Density, maximum zone-centre phonon frequency without LO shift, minimum optical phonon frequency and mean nearest-neighbour distance in elemental crystals

Below you find the density, maximum zone-centre phonon frequency without LO shift, minimum optical phonon frequency and mean nearest-neighbour distance of 7 elemental crystals. None of these values were measured. They were calculated with AM05 in SIESTA.

| crystal | structure | density (g/cm³) | max. phonon at Γ, no LO shift (cm⁻¹) | min. optical phonon at Γ (cm⁻¹) | mean nearest-neighbour distance (Å) |
|---|---|---|---|---|---|
| Tl | hcp | 11.5 | 86 | 32 | 3.407 |
| Y | hcp | 4.7 | 153 | 89 | 3.501 |
| Te | P3_221 | 6.4 | 130 | 79 | 2.941 |
| Rh | P6_3/mmc | 12.6 | 255 | 105 | 2.674 |
| Lu | hcp | 10.5 | 124 | 71 | 3.341 |
| Ge | P6_3/mmc | 5.1 | 301 | 61 | 2.477 |
| Cu | P6_3/mmc | 9.5 | 282 | 88 | 2.507 |

The maximum zone-centre phonon frequency without LO shift is highest for Ge. Its value is 301 cm⁻¹. The maximum zone-centre phonon frequency without LO shift is lowest for Tl. Its value is 86 cm⁻¹. The mean nearest-neighbour distance and the maximum zone-centre phonon frequency without LO shift tend to move in opposite directions. Where the mean nearest-neighbour distance is larger, the maximum zone-centre phonon frequency without LO shift is usually lower. A few crystals may not follow this. Take Y and Lu as a counterexample. Their mean nearest-neighbour distance values are 3.501 Å and 3.341 Å. Their maximum zone-centre phonon frequency without LO shift values are 153 cm⁻¹ and 124 cm⁻¹. So Y has the larger mean nearest-neighbour distance, but its maximum zone-centre phonon frequency without LO shift is higher.